For 8 crystals that contain niobium, the elastic constant C12, Young's modulus and maximum zone-centre phonon frequency without LO shift were calculated with SevenNet-0 using SevenNet 0.13.0. The results are given below.

```
crystal,structure,C12 (GPa),Young's modulus (GPa),"max. phonon at Γ, no LO shift (cm⁻¹)"
NbMoN2,P-6m2,257.39,196.36,479.7
NbWC,P4/nmm,255.22,217.34,607.4
NbAlCo2,P4/mmm,184.02,127.76,271.9
Nb2V3Mo,R-3m,164.23,106.88,198.3
Nb7Cu6,R-3m,143.19,113.70,272.4
Hf3NbAl12,Im-3m,99.98,60.54,292.5
Sr2ScNbO6,P4/mmm,77.94,196.94,757.4
CaNb2O6,Fm-3m,74.46,236.21,910.0
```

Crystals with a higher maximum zone-centre phonon frequency without LO shift tend to have a higher Young's modulus. The tendency does not hold for Hf3NbAl12 and NbAlCo2. Although Hf3NbAl12 has the higher maximum zone-centre phonon frequency without LO shift, 292.5 cm⁻¹ compared with 271.9 cm⁻¹, its Young's modulus of 60.54 GPa is lower than the 127.76 GPa of NbAlCo2. The maximum zone-centre phonon frequency without LO shift ranges from 198.3 cm⁻¹ for Nb2V3Mo to 910.0 cm⁻¹ for CaNb2O6.